For 15 point defects in crystals that contain silicon, the distance to the site's neighbours and density of states near the Fermi level given here were computed at the PBE level using GPAW 26.7.0.

| crystal | crystal structure | defect | mean distance to neighbours (Å) | DOS within 0.4 eV of the Fermi level (states/eV per atom) |
|---|---|---|---|---|
| NbMoSi2Ge2 | Pm | 25% In | 2.909 | 0.5 |
| NiSi2 | fluorite | 25% Bi | 2.687 | 0.5 |
| ZrNbSi2 | Pmc2_1 | 25% Sc | 2.718 | 0.5 |
| ZrTiSi2Ge2 | C2 | 25% Al | 2.846 | 0.4 |
| Ta6AlSiC4 | P-6m2 | Ge-doped, cell of 48 atoms | 2.729 | 0.3 |
| NbSi2 | P6_222 | 5.56% As | 2.895 | 0.3 |
| ZrSi | Pnma | 6.25% Nb, −0.75% biaxial strain in the (010) plane | 2.745 | 0.3 |
| Ti3SiC2 | P6_3/mmc | In-doped, cell of 48 atoms | 2.818 | 0.3 |
| Si4Ge3C | P-43m | 12.5% Al | 2.038 | 0.2 |
| Si2Ge2C | R3m | Sb-doped, cell of 30 atoms | 2.579 | 0.2 |
| W4Si7Ge | Amm2 | As-doped, cell of 24 atoms | 2.693 | 0.2 |
| Si2GeC | P3m1 | 25% B | 2.042 | 0.2 |
| W2MoSi6 | Immm | 16.7% Ge | 2.677 | 0.2 |
| Si5Ge3SnC3 | P3m1 | As-doped, cell of 36 atoms | 2.369 | 0.2 |
| SiGe2Sn3 | P3m1 | Al-doped, cell of 24 atoms | 2.573 | 0.1 |

Of all entries, NbMoSi2Ge2 with 25% In shows the largest distance to the site's neighbours (2.909 Å). At the other end stands Si4Ge3C with 12.5% Al, with 2.038 Å. Taken as a whole, the entries with a larger distance to the site's neighbours also show a higher density of states near the Fermi level in most cases.

A case that does not fit is the comparison of NbSi2 with 5.56% As (distance to the site's neighbours 2.895 Å, density of states near the Fermi level 0.3 states/eV per atom) with NiSi2 with 25% Bi (distance to the site's neighbours 2.687 Å, density of states near the Fermi level 0.5 states/eV per atom), where the larger distance to the site's neighbours is accompanied by a lower density of states near the Fermi level. Although their distances to the site's neighbours are almost equal, at 2.718 Å and 2.729 Å, ZrNbSi2 with 25% Sc and Ge-doped Ta6AlSiC4 differ markedly in density of states near the Fermi level: 0.5 states/eV per atom against 0.3 states/eV per atom.